This section collects distance to the site's neighbours, change in volume per atom and maximum gap near the Fermi level for 13 point defects in crystals that contain silicon. The values are results of HSE06 calculations carried out with the unnamed plane-wave code.

| crystal | crystal structure | defect | mean distance to neighbours (Å) | change in volume (%) | max. gap near the Fermi level (eV) |
|---|---|---|---|---|---|
| Ag2HgSiSe2S2 | C2 | O-doped, cell of 32 atoms | 1.58 | −1.70 | 1.19 |
| CdCu2SiS4 | Pmn2_1 | Zn-doped, cell of 32 atoms | 2.39 | −1.49 | 2.41 |
| CdSiP2 | I-42d | 10% Zn | 2.44 | −1.03 | 2.02 |
| SiN2 | Pa-3 | B-doped, cell of 48 atoms | 1.85 | −0.99 | 6.29 |
| SiC | P3m1 | O-doped, cell of 70 atoms | 2.05 | 0.14 | 2.13 |
| ZnCu2SiSe4 | Pmn2_1 | 12.5% Cd | 2.64 | 0.74 | 1.67 |
| Ag2SiTe3 | Cmc2_1 | Hg-doped, cell of 36 atoms | 2.88 | 0.85 | 0.79 |
| Ca3SiO | Imma | Bi-doped, cell of 40 atoms | 3.42 | 0.90 | 0.54 |
| Cu2SiS3 | Cmc2_1 | Zn-doped, cell of 36 atoms | 2.36 | 1.08 | 1.06 |
| ZrSiO4 | I4_1/amd | Lu-doped, cell of 48 atoms | 2.29 | 1.19 | 6.37 |
| WSi2 | P6_222 | 5.56% Sn | 2.70 | 2.62 | 0.33 |
| Sr3SiO | Pnma | S-doped, cell of 40 atoms | 2.80 | 4.16 | 1.02 |
| Si3N4 | P6_3/m | 16.7% Pb | 2.05 | 9.60 | 3.12 |

Of all entries, WSi2 with 5.56% Sn shows the smallest maximum gap near the Fermi level, 0.33 eV, and Lu-doped ZrSiO4 the largest, 6.37 eV. When the crystals are compared pairwise, the one with the larger distance to the site's neighbours mostly has the smaller maximum gap near the Fermi level. Not every pair follows the rule. For Zn-doped CdCu2SiS4 the distance to the site's neighbours is 2.39 Å and for O-doped Ag2HgSiSe2S2 it is 1.58 Å, yet the maximum gap near the Fermi level of Zn-doped CdCu2SiS4 (2.41 eV) is larger than that of O-doped Ag2HgSiSe2S2 (1.19 eV).